Calculated maximum atomic spin moment and work function of films that contain iron

We begin with a table of 9 films that contain iron. It shows the maximum atomic spin moment and work function of each crystal, calculated in the unnamed code with r2SCAN. The geometry of each crystal was fixed in advance by a relaxation with PBEsol.

```
crystal,crystal structure,film,max. spin moment of an atom (μB),work function (eV)
FeCo2Pt(110),Pmmm,6.3 Å,3.12,5.1
FeCo(001),Imma,7.9 Å,3.07,4.9
Fe6SiSn(0001),–,"8 Å, Si at the surface",2.86,4.6
FeCo2(11-20),P-6m2,4.9 Å,3.09,4.4
Fe2B(101),I4/mcm,4.8 Å,2.69,4.3
FeCoB(110),Fmmm,3.6 Å,2.69,4.2
FeCoNi(11-20),P3m1,6.2 Å,3.13,4.2
FeNiB(010),–,"8 Å, Fe at the surface",2.76,3.8
MnFe2Ni3B3(010),–,"8 Å, Mn at the surface",3.47,3.7
```

We find no clear connection between maximum atomic spin moment and work function among these crystals.